**Table of crystals that contain selenium with shear modulus, volume per atom, transverse speed of sound and Poisson's ratio**

For 8 crystals that contain selenium I calculated the shear modulus, volume per atom, transverse speed of sound and Poisson's ratio with PBEsol, using GPAW, and collected the results in the table below.

```json
[
  {"crystal": "MgZn3Se4", "structure": "Pm-3m", "shear modulus (GPa)": 38.51, "volume per atom (Å³)": 18.8, "transverse speed of sound (km/s)": 2.550, "Poisson's ratio": 0.29},
  {"crystal": "Zn2Cd2SeS3", "structure": "P3m1", "shear modulus (GPa)": 22.47, "volume per atom (Å³)": 22.7, "transverse speed of sound (km/s)": 2.149, "Poisson's ratio": 0.35},
  {"crystal": "Zn2TeSe", "structure": "P3m1", "shear modulus (GPa)": 25.45, "volume per atom (Å³)": 25.1, "transverse speed of sound (km/s)": 2.132, "Poisson's ratio": 0.31},
  {"crystal": "MgZnTeSe", "structure": "Pmm2", "shear modulus (GPa)": 17.83, "volume per atom (Å³)": 27.2, "transverse speed of sound (km/s)": 1.987, "Poisson's ratio": 0.34},
  {"crystal": "NiSe", "structure": "NiAs type", "shear modulus (GPa)": 30.00, "volume per atom (Å³)": 14.7, "transverse speed of sound (km/s)": 1.968, "Poisson's ratio": 0.40},
  {"crystal": "LaTlSe2", "structure": "R-3m", "shear modulus (GPa)": 20.99, "volume per atom (Å³)": 30.7, "transverse speed of sound (km/s)": 1.761, "Poisson's ratio": 0.28},
  {"crystal": "Li2Ga2Te3Se", "structure": "Fmm2", "shear modulus (GPa)": 13.01, "volume per atom (Å³)": 27.4, "transverse speed of sound (km/s)": 1.672, "Poisson's ratio": 0.33},
  {"crystal": "ZnCdHgSe3", "structure": "Imm2", "shear modulus (GPa)": 17.86, "volume per atom (Å³)": 26.3, "transverse speed of sound (km/s)": 1.662, "Poisson's ratio": 0.36}
]
```

On the whole, volume per atom and shear modulus move in opposite directions here. Where the volume per atom is larger, the shear modulus is usually lower. Compare LaTlSe2 with MgZnTeSe. Although LaTlSe2 has the larger volume per atom, 30.7 Å³ against 27.2 Å³, its shear modulus of 20.99 GPa is higher than that of MgZnTeSe, 17.83 GPa. The largest volume per atom in the table belongs to LaTlSe2 (30.7 Å³). The smallest belongs to NiSe (14.7 Å³).